This table gathers 9 crystals that contain phosphorus and gives the elastic constant C44, elastic constant C33, formation energy and elastic constant C12 of each, as MACE-MPA-0 predicts them in MACE 0.3.16.

| crystal | structure | C44 (GPa) | C33 (GPa) | formation energy (eV/atom) | C12 (GPa) |
|---|---|---|---|---|---|
| Ga2InAs2P | I-4m2 | 41.51 | 96.35 | −0.311 | 26 |
| Ce2AsP | R-3m | 63.58 | 106.29 | −1.455 | 28 |
| Mg2CdP2 | P-4m2 | 28.47 | 121.64 | −0.363 | 31 |
| AlIn3SbP3 | R3m | 23.50 | 115.91 | −0.240 | 45 |
| Al3Ga3AsP5 | P3m1 | 35.76 | 180.60 | −0.509 | 63 |
| Al6GaP7 | R3m | 38.05 | 174.26 | −0.604 | 65 |
| MgCdSi2P4 | I-4 | 41.57 | 86.05 | −0.333 | 71 |
| Nb2P3 | P-6m2 | 70.25 | 446.74 | −0.765 | 74 |
| AlB4PN4 | R3m | 112.42 | 561.88 | −0.685 | 150 |

AlIn3SbP3 has the highest formation energy in the table, −0.240 eV/atom, while Ce2AsP has the lowest, −1.455 eV/atom. Where the formation energy is higher, the elastic constant C44 tends to be lower. Compare Ga2InAs2P with Mg2CdP2. The formation energy is higher for Ga2InAs2P, −0.311 eV/atom against −0.363 eV/atom, and still the elastic constant C44 of Ga2InAs2P is higher: 41.51 GPa against 28.47 GPa.